# Maximum zone-centre phonon frequency without LO shift, mean nearest-neighbour distance and bulk modulus in crystals of space group Cmc2_1

For 6 crystals of space group Cmc2_1, we calculated the maximum zone-centre phonon frequency without LO shift, mean nearest-neighbour distance and bulk modulus with PBEsol, using VASP. The results are collected in the table that follows.

```
crystal,"max. phonon at Γ, no LO shift (cm⁻¹)",mean nearest-neighbour distance (Å),bulk modulus (GPa)
Si2N2O,1059.3,1.671,126
Ge2N2O,881.8,1.790,80
Si2P2O,879.0,1.889,35
HfSi2C3,845.1,1.926,198
Si2As2O,853.7,1.944,32
Ba2PbAs2,166.8,2.991,33
```

On the whole, the maximum zone-centre phonon frequency without LO shift and the mean nearest-neighbour distance move in opposite directions: where the maximum zone-centre phonon frequency without LO shift is higher, the mean nearest-neighbour distance is usually smaller. One exception is Si2As2O. Its maximum zone-centre phonon frequency without LO shift of 853.7 cm⁻¹ is higher than the 845.1 cm⁻¹ of HfSi2C3, but its mean nearest-neighbour distance, at 1.944 Å, is larger than that of HfSi2C3, at 1.926 Å.

Consider Si2N2O 1059.3 cm⁻¹, Si2P2O 879.0 cm⁻¹, Si2As2O 853.7 cm⁻¹. As one element is replaced by the next heavier member of its group, the maximum zone-centre phonon frequency without LO shift decreases each time. No crystal here exceeds Si2N2O in maximum zone-centre phonon frequency without LO shift, which reaches 1059.3 cm⁻¹, and none falls below Ba2PbAs2, at 166.8 cm⁻¹.